The maximum atomic spin moment and formation energy of 18 crystals of space group C2/m were calculated with PBE+U, using VASP, and are collected in the table.

| crystal | max. spin moment of an atom (μB) | formation energy (eV/atom) |
|---|---|---|
| CsNi2P6O18 | 1.7 | -2.420 |
| Na3Ni2SbO6 | 1.8 | -1.800 |
| Na3Ni2BiO6 | 1.8 | -1.597 |
| Ni2Ag2F7 | 1.8 | -1.885 |
| VTl2O2F | 1.9 | -1.749 |
| BaY2Cr2O7 | 2.9 | -3.182 |
| K2ZrCo2O6 | 2.9 | -2.137 |
| Zn2Cr3CoO8 | 2.9 | -2.072 |
| SrMn2CoO6 | 3.7 | -2.026 |
| Zn4Fe3CoO8 | 3.7 | -1.516 |
| Sr2FeSb2O8 | 3.8 | -2.195 |
| Li5MnCo4O10 | 3.8 | -1.832 |
| KMn2Se2O10 | 3.8 | -1.515 |
| SrVMn2O6 | 4.0 | -2.379 |
| Li2Fe2SeO6 | 4.2 | -1.635 |
| Ba2MnAs2O8 | 4.6 | -2.451 |
| NaTi2MnF11 | 4.7 | -3.496 |
| Gd3Ag4Pb4 | 7.0 | -0.296 |

With -0.296 eV/atom, Gd3Ag4Pb4 shows the highest formation energy of the crystals listed, whereas NaTi2MnF11 shows the lowest formation energy, -3.496 eV/atom. Sorting the crystals by maximum atomic spin moment does not produce any clear ordering in formation energy.